Formation energy, density and lattice parameter a across crystals with the spinel structure

Below are 8 crystals with the spinel structure with their formation energy, density and lattice parameter a, calculated with PBE using VASP 6.6.1. The mean atomic mass comes straight from the formula, not from the calculations.

| crystal | mean atomic mass (u) | formation energy (eV/atom) | density (g/cm³) | a (Å) |
|---|---|---|---|---|
| ZnCo2Se4 | 71 | -0.379 | 6.26 | 10.195 |
| ZnFe2Se4 | 70 | -0.291 | 6.10 | 10.238 |
| ZnAl2S4 | 35 | -1.017 | 3.21 | 10.085 |
| Al2CoO4 | 25 | -2.381 | 4.32 | 8.166 |
| Li2CdCl4 | 38 | -1.517 | 2.85 | 10.766 |
| MgCr2Se4 | 63 | -0.734 | 4.74 | 10.756 |
| MgNi2O4 | 29 | -1.329 | 4.80 | 8.290 |
| ZnCr2Se4 | 69 | -0.591 | 5.42 | 10.593 |

There is a clear tendency here. Where the density is higher, the formation energy is usually higher too. The tendency does not hold for ZnCo2Se4 and ZnFe2Se4. With 6.26 g/cm³, ZnCo2Se4 has a higher density than ZnFe2Se4 (6.10 g/cm³), while its formation energy, -0.379 eV/atom, is lower than that of ZnFe2Se4 (-0.291 eV/atom). ZnCo2Se4 has the highest density in the table, at 6.26 g/cm³. Li2CdCl4 has the lowest density, at 2.85 g/cm³.